For 8 oxygen vacancies, the gap between filled and empty levels and defect formation energy given below were obtained from PBE calculations performed in CP2K 2026.2.

\begin{tabular}{lrrrr}
\hline
crystal & crystal structure & defect & gap between filled and empty levels (eV) & defect formation energy (eV) \\
\hline
Y2TaNbO8 & C2 & O vacancy (site 3 of 4), cell of 23 atoms & 0.86 & 6.330 \\
CuScO2 & P6\_3/mmc & O vacancy, cell of 31 atoms & 1.54 & 5.187 \\
YNbO4 & P2\_1 & O vacancy (site 1 of 4), cell of 23 atoms & 0.16 & 5.187 \\
In2Si2O7 & C2/m & O vacancy (site 2 of 3), cell of 32 atoms & 2.25 & 4.983 \\
Si3GeO8 & C2 & O vacancy (site 2 of 4), cell of 23 atoms & 4.50 & 4.799 \\
TiTaGaO6 & P4\_2nm & O vacancy (site 2 of 3), cell of 35 atoms & 1.01 & 4.572 \\
ScGa3O6 & Cm & O vacancy (next to 3 Ga), cell of 29 atoms & 2.75 & 3.913 \\
MgO & rock salt & O vacancy, cell of 53 atoms & 2.42 & 1.510 \\
\hline
\end{tabular}

The data show a tendency for the gap between filled and empty levels to be smaller in crystals whose defect formation energy is higher. The tendency does not hold for the O vacancy in In2Si2O7 relative to the O vacancy in TiTaGaO6: with 4.983 eV against 4.572 eV, the O vacancy in In2Si2O7 has the higher defect formation energy, but its gap between filled and empty levels of 2.25 eV is larger than that of the O vacancy in TiTaGaO6, 1.01 eV. The O vacancy in Si3GeO8 and the O vacancy in MgO do not follow the tendency either. The defect formation energy of the O vacancy in Si3GeO8 (4.799 eV) is higher than that of the O vacancy in MgO (1.510 eV), and the gap between filled and empty levels of the O vacancy in Si3GeO8 (4.50 eV) is nevertheless larger than that of the O vacancy in MgO (2.42 eV). The energies given are for neutral defects, where atoms are exchanged with the pure elements.